Calculations with GLLB-SC in GPAW 26.7.0 were carried out for 9 crystals of space group Cmmm that contain oxygen, and the resulting minimum direct gaps are tabulated below. The geometries were taken from an earlier relaxation carried out with PBE. The mean atomic mass is included for reference. It is fixed by the formula and does not come from the calculations.

```
crystal    mean atomic mass (u)  minimum direct gap (eV)
Ta2O5                      63.1                      4.9
Nb2O5                      38.0                      4.2
YSc2Al3O9                  26.9                      4.2
SnSiO4                     35.1                      4.1
LiTa2AgO6                  57.3                      4.0
Ti3GeO8                    28.7                      3.4
TiGeO4                     30.7                      3.1
W2TeO9                     53.3                      2.8
Ge3SnO8                    38.7                      2.6
```

At one end of the range lies Ta2O5, whose minimum direct gap of 4.9 eV is the largest in the table. At the other end lies Ge3SnO8, with 2.6 eV. When the minimum direct gap is compared with the mean atomic mass, no consistent pattern is found for these crystals. If the crystals that contain germanium are taken separately, 3 in number, their mean minimum direct gap is found to be 3.0 eV, compared with 4.0 eV for the remainder.